Maximum atomic spin moment and density of states near the Fermi level across crystals of space group Fmmm

Table entries give the maximum atomic spin moment and density of states near the Fermi level for 9 crystals of space group Fmmm. These values come from LDA calculations carried out in SIESTA 5.4.2. Before these calculations, all structures were relaxed with PBEsol. The column of mean atomic masses is derived from the formula, not from the calculations.

| crystal | max. spin moment of an atom (μB) | DOS within 0.2 eV of the Fermi level (states/eV per atom) | mean atomic mass (u) |
|---|---|---|---|
| CoNiB | 0.35 | 0.8 | 42.81 |
| FeNiB | 1.39 | 0.9 | 41.78 |
| Fe2Co | 2.40 | 0.9 | 56.87 |
| Fe4Pd | 2.57 | 1.0 | 65.96 |
| MnFe4 | 2.17 | 1.1 | 55.66 |
| Fe4Ni | 2.28 | 1.1 | 56.41 |
| Fe4Co | 2.34 | 1.1 | 56.46 |
| MnFe2 | 2.07 | 1.2 | 55.54 |
| Fe3Co2 | 2.35 | 1.3 | 57.08 |

The maximum atomic spin moment ranges from 0.35 μB for CoNiB to 2.57 μB for Fe4Pd. The mean atomic mass and the maximum atomic spin moment tend to increase together. The tendency does not hold for CoNiB and FeNiB: CoNiB has the higher mean atomic mass, 42.81 u against 41.78 u, but a smaller maximum atomic spin moment, 0.35 μB against 1.39 μB. The mean maximum atomic spin moment is 1.34 μB for the 3 crystals that contain nickel. It is 2.32 μB for all other crystals in the table.